**Crystals that contain sulfur: maximum atomic spin moment, volume per atom, formation energy and density**

Calculations with PBE in VASP gave the maximum atomic spin moment, volume per atom, formation energy and density shown here. The set covers 7 crystals that contain sulfur.

```
crystal	structure	max. spin moment of an atom (μB)	volume per atom (Å³)	formation energy (eV/atom)	density (g/cm³)
LaGdSO2	P3m1	6.773	18.6	-3.16	6.42
LiDyS2	R-3m	4.750	20.4	-1.80	4.75
Gd2Se2S	P-6m2	6.771	31.1	-1.71	5.39
NbCrS2O2	Cmmm	2.647	14.5	-1.42	4.61
BaVS3	P6_3/mmc	0.853	22.3	-1.38	4.23
NbMn2AlS6	R3	3.855	18.1	-0.77	3.87
VTl2CS	P-6m2	1.069	20.5	0.29	8.15
```

Top of the range in formation energy: VTl2CS, 0.29 eV/atom. Bottom: LaGdSO2, -3.16 eV/atom. A higher formation energy usually goes with a smaller maximum atomic spin moment in this table. Not all pairs follow the trend. Gd2Se2S has a higher formation energy than LiDyS2 (-1.71 eV/atom vs. -1.80 eV/atom). Its maximum atomic spin moment is larger, though: 6.771 μB vs. 4.750 μB.